### Computed band gap and maximum atomic spin moment of crystals of space group R3

The values of band gap and maximum atomic spin moment below were calculated, not measured. They cover 8 crystals of space group R3 and were obtained with PBEsol in VASP.

```
crystal,band gap (eV),max. spin moment of an atom (μB)
Mn2FeCuO6,0.17,3.579
GaCo4Ge3,0.00,0.264
Ti2CdNiO6,1.16,1.514
NbMn2NiO6,0.00,4.116
TiRu2BiO6,0.00,0.470
LiMn2FeO6,0.64,3.618
TiNi2SnO6,0.97,1.515
MgTi2NiO6,1.20,1.488
```

The 4 crystals that contain titanium have a mean band gap of 0.83 eV. The others average 0.20 eV. Between the maximum atomic spin moment and the band gap, this table shows no clear connection.

Calculations with PBEsol usually underestimate band gaps compared with measurement.